The following table gives calculated values of net spin moment per atom and formation energy for 16 crystals that contain manganese. All calculations used PBE and were run in VASP.

| crystal | structure | net moment per atom (μB) | formation energy (eV/atom) |
|---|---|---|---|
| MnAl2Tl3 | P321 | 0.00 | 0.41 |
| TiMnRh6 | P6_3/mmc | 0.00 | -0.37 |
| LuMnC2 | Pnma | 0.00 | -0.08 |
| Mn2Al6Mo3 | P-1 | 0.00 | -0.14 |
| Ca3Mn2Al7 | R-3m | 0.00 | -0.24 |
| Ti4MnBi2 | I4/mcm | 0.09 | -0.27 |
| Mn4Al3C2 | P4/mmm | 0.22 | -0.07 |
| Mn3Ni6Pd5As7 | P-6 | 0.25 | -0.25 |
| Ta7Mn6C8 | P6/m | 0.28 | 0.04 |
| V2Mn12P7 | P-6 | 0.67 | -0.52 |
| TiMnAsP | P3m1 | 0.74 | -0.70 |
| MnCr4Si3 | I4/mcm | 0.78 | -0.19 |
| MnAlFeSb | P2_1 | 0.82 | -0.02 |
| Mn4CoNi3Ge4 | Pm | 1.02 | -0.23 |
| Mg5Mn12Ga12 | I-43m | 1.28 | -0.01 |
| Mn6Zn3Ni4 | I-43m | 1.78 | 0.08 |

The formation energy ranges from -0.70 eV/atom for TiMnAsP to 0.41 eV/atom for MnAl2Tl3. Within this set, the net spin moment per atom does not follow the formation energy in any clear way. Averaged over the 3 crystals that contain titanium, the formation energy is -0.45 eV/atom, compared with -0.09 eV/atom for the remaining crystals.